So far, 9 crystals that contain sulfur have been calculated with PBE in Quantum ESPRESSO 7.5, and their density, maximum zone-centre phonon frequency without LO shift and minimum optical phonon frequency are listed in the table.

| crystal | structure | density (g/cm³) | max. phonon at Γ, no LO shift (cm⁻¹) | min. optical phonon at Γ (cm⁻¹) |
|---|---|---|---|---|
| CsLiH4SO5 | Cm | 2.7 | 3366.13 | 40 |
| Na5CoSO2 | P4/mmm | 2.3 | 728.56 | 72 |
| BeS | wurtzite | 2.3 | 594.99 | 161 |
| Al2HgS4 | spinel | 4.5 | 415.00 | 64 |
| Cu3TeS3Cl | R3m | 4.5 | 332.82 | 53 |
| HfS2 | I4_1/amd | 5.6 | 329.84 | 39 |
| SnS2 | Pa-3 | 4.6 | 295.48 | -48 |
| Cd2SeS | P3m1 | 5.0 | 246.69 | 38 |
| Pb2TeS | R-3m | 7.7 | 158.22 | 19 |

With some exceptions, the crystals whose maximum zone-centre phonon frequency without LO shift is higher show a lower density. For CsLiH4SO5 and BeS, things go the other way: CsLiH4SO5 leads in maximum zone-centre phonon frequency without LO shift with 3366.13 cm⁻¹ against 594.99 cm⁻¹, but its density is higher, at 2.7 g/cm³ compared with 2.3 g/cm³. For the phonon frequencies listed here, any negative value denotes an imaginary frequency. Such a value means the structure, as set up, is not stable. Some of these crystals exist only on paper, and calculations like these do not tell whether all of them can be made.